Calculated minimum optical phonon frequency, Debye temperature and shear modulus for crystals that contain nitrogen

For 11 crystals that contain nitrogen, I calculated minimum optical phonon frequency, Debye temperature and shear modulus with MACE-MPA-0 in MACE 0.3.16, and the table collects them.

| crystal | min. optical phonon at Γ (cm⁻¹) | elastic Debye temperature (K) | shear modulus (GPa) |
|---|---|---|---|
| Zr5Hf3N8 (P-6m2) | 51 | 567 | 147 |
| TaCrN2 (Imm2) | 171 | 529 | 129 |
| NbVN2 (Imm2) | 201 | 647 | 124 |
| Sc3AlGaN5 (R3m) | 96 | 767 | 123 |
| TiVN (P4/nmm) | 162 | 681 | 119 |
| YScInN3 (Imm2) | 118 | 581 | 106 |
| VBeN2 (P6_3/mmc) | -126 | 743 | 92 |
| Ga2In3N5 (R-3m) | -132 | 490 | 88 |
| ScGa5N6 (Cm) | 122 | 564 | 84 |
| Zr3MoN2 (Imm2) | 97 | 423 | 72 |
| Zr2CN4 (P-3m1) | 117 | 416 | 39 |

There's no obvious connection between shear modulus and minimum optical phonon frequency in these numbers. In the table above, any negative phonon frequency should be read as an imaginary one. That tells you the structure is not stable as it stands.